# Results for crystals of space group Amm2: longitudinal speed of sound and maximum zone-centre phonon frequency without LO shift

This table gives computed longitudinal speed of sound and maximum zone-centre phonon frequency without LO shift for 10 crystals of space group Amm2. The calculations used SevenNet-l3i5 as implemented in SevenNet 0.13.0.

| crystal | longitudinal speed of sound (km/s) | max. phonon at Γ, no LO shift (cm⁻¹) |
|---|---|---|
| TaSbO5 | 6.4 | 856.54 |
| KZr2AlO6 | 5.6 | 838.64 |
| KScSn2O6 | 6.0 | 718.31 |
| K2TaBiO6 | 5.2 | 714.43 |
| Ta7WCN5 | 5.2 | 595.89 |
| Zn3CdO4 | 5.1 | 541.95 |
| Y2AlRe2Sb | 4.5 | 363.98 |
| V3Mn3Sn2 | 5.0 | 297.06 |
| Ba2AlAs | 3.1 | 210.14 |
| Cu4AgAu3Sn4 | 3.2 | 178.52 |

A higher maximum zone-centre phonon frequency without LO shift usually goes with a higher longitudinal speed of sound in this set. An exception appears for KZr2AlO6 and KScSn2O6. Their maximum zone-centre phonon frequencies without LO shift are 838.64 cm⁻¹ and 718.31 cm⁻¹, so the maximum zone-centre phonon frequency without LO shift of KZr2AlO6 is higher. Their longitudinal speeds of sound are 5.6 km/s and 6.0 km/s, so the longitudinal speed of sound of KZr2AlO6 is lower. The maximum zone-centre phonon frequency without LO shift spans from 178.52 cm⁻¹ for Cu4AgAu3Sn4 to 856.54 cm⁻¹ for TaSbO5. The mean maximum zone-centre phonon frequency without LO shift is 733.97 cm⁻¹ over the 5 crystals that contain oxygen. It is 329.12 cm⁻¹ over the remaining crystals.

The results say nothing about whether all of these crystals can be made. Several may exist only on paper.